Values of formation energy and density of states near the Fermi level for 10 crystals that contain cobalt are given below. They were computed with CP2K using PBEsol. The mean atomic mass listed for each crystal follows directly from its formula.

```
crystal	structure	formation energy (eV/atom)	mean atomic mass (u)	DOS within 0.2 eV of the Fermi level (states/eV per atom)
CaCoO3	cubic perovskite	-1.7723	29.4	0.620
CoNi2Si3Ge3	I-4m2	-0.2719	53.2	0.223
FeCo	CsCl type	-0.0649	57.4	0.635
CoNi2Pd3Si3	I-4m2	-0.1319	64.4	0.664
Zr3Co3SiGe2	P-6	-0.6956	69.3	0.667
YCo2Ge2	I4/mmm	-0.5838	70.4	0.615
ScCoTeSe	P3m1	-0.7187	77.6	0.880
Co3SiSn3	Cm	0.0295	80.1	0.659
YCoTeSe	P3m1	-0.7644	88.6	0.782
CoPt2	I4/mmm	-0.1061	149.7	0.898
```

There is no evident relation between mean atomic mass and formation energy among these crystals. The highest formation energy in the table is that of Co3SiSn3 (0.0295 eV/atom), the lowest that of CaCoO3 (-1.7723 eV/atom).